### Computed formation energy, density, mean nearest-neighbour distance and density of states near the Fermi level across crystals that contain titanium

Calculations with rVV10 in VASP 6.6.1 give the formation energy, density, mean nearest-neighbour distance and density of states near the Fermi level shown here. The set holds 10 crystals that contain titanium.

| crystal | structure | formation energy (eV/atom) | density (g/cm³) | mean nearest-neighbour distance (Å) | DOS within 0.2 eV of the Fermi level (states/eV per atom) |
|---|---|---|---|---|---|
| Ti2VSi4Ge2 | C222 | −0.3000 | 5.110 | 2.5755 | 0.375 |
| Ti3Co3Si2Ge | P-6 | −0.6554 | 6.207 | 2.4280 | 0.841 |
| Ti2TaNbN4 | Pmm2 | −1.4148 | 8.473 | 2.1818 | 0.424 |
| Ti2PdPtSi4 | Pm | −0.3830 | 6.592 | 2.4974 | 0.412 |
| HfTiN2 | R3m | −1.5174 | 7.716 | 2.0445 | 0.405 |
| TiSnTe4 | P3m1 | −0.3105 | 5.977 | 2.9174 | 0.649 |
| Ti2NbSi4Ge2 | C222 | −0.3446 | 5.376 | 2.5920 | 0.333 |
| HfTiTe6 | Pm | −0.4831 | 6.963 | 2.9032 | 0.339 |
| Ti2MoSi4Ge2 | C222 | −0.3076 | 5.586 | 2.5711 | 0.328 |
| Ti2TaSi4Ge2 | C222 | −0.3140 | 6.459 | 2.5892 | 0.321 |

Formation energy and density tend to move in opposite directions. Where the formation energy is higher, the density is mostly lower. Take Ti2PdPtSi4 and Ti3Co3Si2Ge. Ti2PdPtSi4 has the higher formation energy, −0.3830 eV/atom against −0.6554 eV/atom. But its density is higher, 6.592 g/cm³ against 6.207 g/cm³. TiSnTe4 and Ti2NbSi4Ge2 also break the pattern. TiSnTe4 has the higher formation energy, −0.3105 eV/atom against −0.3446 eV/atom. Yet its density is higher: 5.977 g/cm³ against 5.376 g/cm³. Here is a group series: Ti2VSi4Ge2 −0.3000 eV/atom, Ti2NbSi4Ge2 −0.3446 eV/atom, Ti2TaSi4Ge2 −0.3140 eV/atom. The formation energy is not monotonic along it. A mean formation energy of −0.3841 eV/atom holds for the 6 crystals that contain silicon. The remaining crystals average −0.9315 eV/atom.